Listed below are the bulk modulus, density and shear modulus of 16 crystals of space group Cm. All values were calculated with PET-OMat-S in UPET.

\begin{tabular}{lrrr}
\hline
crystal & bulk modulus (GPa) & density (g/cm³) & shear modulus (GPa) \\
\hline
B2PN & 176.72 & 3.074 & 145.0 \\
Mg3Al3Cd & 47.30 & 3.177 & 17.8 \\
Sr3CaLiGaAs4 & 37.10 & 4.125 & 22.4 \\
Si5Ge5SnC & 76.49 & 4.230 & 52.1 \\
Zn2Cd3Se2S3 & 53.69 & 4.792 & 21.1 \\
Mg3Hg3SeS5 & 50.28 & 4.947 & 17.1 \\
ZnCdHgS3 & 56.47 & 5.419 & 21.4 \\
MgZn2HgTe4 & 37.37 & 5.527 & 16.6 \\
In6PN5 & 103.11 & 6.224 & 43.7 \\
Fe3Ni3Se4 & 81.33 & 6.593 & 24.3 \\
Ti2Nb3CrN6 & 259.78 & 6.894 & 108.9 \\
Ni2SbAs & 113.52 & 8.155 & 39.6 \\
HfTaSi3Ge & 136.19 & 8.857 & 66.5 \\
Bi3As & 37.60 & 8.859 & 14.9 \\
TaMo2CN2 & 347.56 & 10.848 & 217.3 \\
WMoN2 & 350.81 & 12.630 & 221.4 \\
\hline
\end{tabular}

Of all entries, WMoN2 has the highest shear modulus and Bi3As the lowest shear modulus, with 221.4 GPa and 14.9 GPa. Crystals with a higher bulk modulus tend to have a higher shear modulus. Against this tendency, Mg3Hg3SeS5 has a higher bulk modulus than Sr3CaLiGaAs4 (50.28 GPa and 37.10 GPa) and still a lower shear modulus (17.1 GPa and 22.4 GPa). The mean shear modulus is 147.3 GPa for the 5 crystals that contain nitrogen and 28.5 GPa for the others.